# Data for point defects in crystals that contain tellurium: defect formation energy, gap between filled and empty levels and outward shift of the neighbours

Values of defect formation energy, gap between filled and empty levels and outward shift of the neighbours are given for 11 point defects in crystals that contain tellurium. They were obtained from PBEsol calculations run in the unnamed plane-wave code.

| crystal | crystal structure | defect | defect formation energy (eV) | gap between filled and empty levels (eV) | mean outward shift of neighbours (Å) |
|---|---|---|---|---|---|
| Zn3Te2Se | P3m1 | Se-on-Te antisite (site 2 of 4), cell of 36 atoms | -0.52 | 0.51 | -0.13 |
| GaInTe2 | – | In vacancy, sheet, cell of 35 atoms | 2.49 | 0.00 | -0.29 |
| Zn2CdHg2Te5 | Imm2 | Te vacancy (next to 4 Zn), cell of 29 atoms | 3.07 | 0.61 | -0.07 |
| SiBiTe3 | – | Si-on-Bi antisite, sheet, cell of 30 atoms | 1.15 | 0.00 | -0.28 |
| MgPbTeSe | R3m | Te-on-Pb antisite, cell of 28 atoms | 1.89 | 0.35 | 0.03 |
| MgZn4Te5 | R3m | Te vacancy (site 4 of 5), cell of 29 atoms | 2.97 | 1.38 | -0.03 |
| Mg2Cd3Te3Se2 | Cm | Mg vacancy (next to 3 Se and 1 Te), cell of 29 atoms | 4.08 | 0.00 | -0.14 |
| Pb3Te2S | I4/mmm | Pb vacancy (next to 1 S and 5 Te), cell of 29 atoms | 1.76 | 0.00 | -0.05 |
| ZrHf2Te2S4 | – | Zr-on-Hf antisite, sheet, cell of 36 atoms | -0.04 | 0.34 | 0.02 |
| ZnCdHg2Te4 | I-4 | Cd-on-Zn antisite, cell of 32 atoms | 0.08 | 0.02 | 0.14 |
| ZnCd5Te5S | P3m1 | S-on-Te antisite (site 2 of 5), cell of 36 atoms | -0.14 | 0.16 | -0.23 |

No clear relation between outward shift of the neighbours and defect formation energy appears in this table. Mean defect formation energy: 2.98 eV for the 3 crystals that contain magnesium, 0.98 eV for the rest. Energies are for neutral defects. Atoms removed or added are exchanged with the pure elements.